**Calculated shear modulus and volume per atom of crystals of space group Amm2**

Values of shear modulus and volume per atom are given for 10 crystals of space group Amm2. All were calculated with PET-OMat-S in UPET.

| crystal | shear modulus (GPa) | volume per atom (Å³) |
|---|---|---|
| Na4Au2SbAs | 11.3 | 25.0 |
| Au4SnPbP4 | 25.6 | 21.4 |
| Zr4In2FeCo2Ni | 52.5 | 17.2 |
| TaNb2P3 | 120.5 | 16.1 |
| ZrHf2Al3Ni3 | 60.4 | 15.7 |
| Pd5PtGe3 | 36.3 | 15.6 |
| Ba2TiSnO6 | 76.0 | 14.2 |
| ZrHf2Ti5N4 | 111.7 | 13.7 |
| Fe3NiSi2 | 53.6 | 11.0 |
| Ta2WMoN4 | 185.3 | 10.6 |

Of all entries, Ta2WMoN4 has the highest shear modulus, 185.3 GPa, and Na4Au2SbAs the lowest shear modulus, 11.3 GPa. Where the shear modulus is higher, the volume per atom is mostly smaller. The tendency does not hold in every case. Compare TaNb2P3 and Fe3NiSi2: the former has the higher shear modulus (120.5 GPa against 53.6 GPa), but its volume per atom is larger (16.1 Å³ against 11.0 Å³).